## Calculated mean nearest-neighbour distance, band gap and ionisation energy of films with (010) faces that contain phosphorus

6 films with (010) faces that contain phosphorus are listed below with their mean nearest-neighbour distance, band gap and ionisation energy. All values were calculated with PBEsol in VASP 6.6.1.

```
crystal	crystal structure	film	mean nearest-neighbour distance (Å)	band gap (eV)	ionisation energy (eV)
Ga4InSb4P(010)	Cm	8.6 Å	2.54	0.671	4.666
Al5SbAs2P2(010)	Imm2	4.0 Å	2.38	1.217	4.936
Sb4AsPS4(010)	Cm	3.9 Å	2.43	1.282	5.338
Ga4InAs2P3(010)	Cm	4.0 Å	2.34	1.648	5.380
AlGaIn3P5(010)	Imm2	4.0 Å	2.38	1.594	5.397
Al2PN(010)	Cm	10.4 Å	1.98	2.370	5.647
```

In most cases, the ionisation energy is higher where the band gap is larger. Ga4InAs2P3(010) runs against this: its band gap is larger than that of AlGaIn3P5(010) (1.648 eV against 1.594 eV), yet its ionisation energy is lower (5.380 eV against 5.397 eV). Ga4InSb4P(010) sits at the bottom in ionisation energy with 4.666 eV. Al2PN(010) sits at the top with 5.647 eV.